With WC in GPAW, the density and mean nearest-neighbour distance were calculated for 9 crystals with the cubic Laves structure. The results are listed in the table. The mean atomic mass is fixed by the formula. It is not obtained from the calculations.

```
crystal  density (g/cm³)  mean atomic mass (u)  mean nearest-neighbour distance (Å)
ZrCr2                7.4                 65.07                                2.640
ZrMo2                8.8                 94.37                                2.820
NaBi2                7.3                146.98                                3.482
YIr2                14.9                157.78                                2.806
YPt2                14.4                159.69                                2.846
RbBi2                7.7                167.81                                3.568
LaIr2               15.5                174.45                                2.863
CsBi2                8.2                183.62                                3.606
Au2Pb               15.6                200.38                                2.989
```

Crystals with a higher mean atomic mass mostly have a larger mean nearest-neighbour distance as well. This is a tendency, not a strict rule. One exception is YPt2 compared with NaBi2: YPt2 has the higher mean atomic mass of the two (159.69 u against 146.98 u), yet its mean nearest-neighbour distance is smaller (2.846 Å against 3.482 Å). Au2Pb and RbBi2 also go against the tendency. Au2Pb has the higher mean atomic mass (200.38 u against 167.81 u). Yet its mean nearest-neighbour distance is smaller than that of RbBi2: 2.989 Å against 3.568 Å. Of all entries, the mean nearest-neighbour distance of CsBi2 is largest (3.606 Å). That of ZrCr2 is smallest (2.640 Å).